Computed mean nearest-neighbour distance and surface energy across films that contain germanium

The table below lists the mean nearest-neighbour distance and surface energy of 10 films that contain germanium, all calculated with PET-OMat-S in UPET.

\begin{tabular}{lrrrr}
\hline
crystal & crystal structure & film & mean nearest-neighbour distance (Å) & surface energy (J/m²) \\
\hline
Si2Ge5C3(11-20) & R3m & 5.2 Å & 1.9930 & 0.7 \\
NiRuGe2(110) & P4/mmm & 6.4 Å & 2.5319 & 0.7 \\
Cu2GeSe3(100) & Imm2 & 8.1 Å & 2.3798 & 0.3 \\
CaCo2Ge2(101) & I4/mmm & 7.4 Å & 2.3901 & 1.3 \\
NbGeSb(100) & P4/nmm & 5.5 Å & 2.7382 & 1.4 \\
TiNbSi2Ge2(100) & C2 & 8.6 Å & 2.5625 & 1.6 \\
NiPdGe2(100) & Pmn2\_1 & 14.3 Å & 2.4164 & 1.1 \\
Zr2Si3Ge(001) & C2/m & 14.9 Å & 2.5853 & 1.4 \\
CoPdGe2(100) & Pmn2\_1 & 5.1 Å & 2.3820 & 1.2 \\
WGe2(001) & I4/mmm & 16.4 Å & 2.6894 & 1.3 \\
\hline
\end{tabular}

There is a general tendency for the surface energy to be higher where the mean nearest-neighbour distance is larger, with some exceptions. One pair that goes against the trend is NiRuGe2(110) and CoPdGe2(100). The mean nearest-neighbour distance is 2.5319 Å for NiRuGe2(110) and 2.3820 Å for CoPdGe2(100), while the surface energy is 0.7 J/m² and 1.2 J/m², so the surface energy of NiRuGe2(110) is lower despite its larger mean nearest-neighbour distance.